### Screening crystals of space group P4/mmm by Fermi velocity and volume per atom

Here we give the Fermi velocity and volume per atom for 10 crystals of space group P4/mmm. These are calculated values, obtained with LDA in VASP 6.6.1.

| crystal | mean Fermi velocity (×10⁵ m/s) | volume per atom (Å³) |
|---|---|---|
| NiAgRu2 | 3.3 | 13.1 |
| Ta2MnFe | 3.3 | 13.5 |
| TiTaAl2 | 4.2 | 15.7 |
| TaRhW2 | 4.3 | 15.5 |
| AuPt | 5.2 | 15.7 |
| CoMo | 5.5 | 12.2 |
| TiW3 | 6.3 | 15.3 |
| TaGa | 6.5 | 15.7 |
| Zn3Ni | 6.8 | 12.3 |
| Ga2Cu | 10.9 | 14.5 |

Averaged over the 4 crystals that contain tantalum, the volume per atom is 15.1 Å³. For the remaining crystals the mean is 13.8 Å³. The Fermi velocity and the volume per atom appear to vary independently here.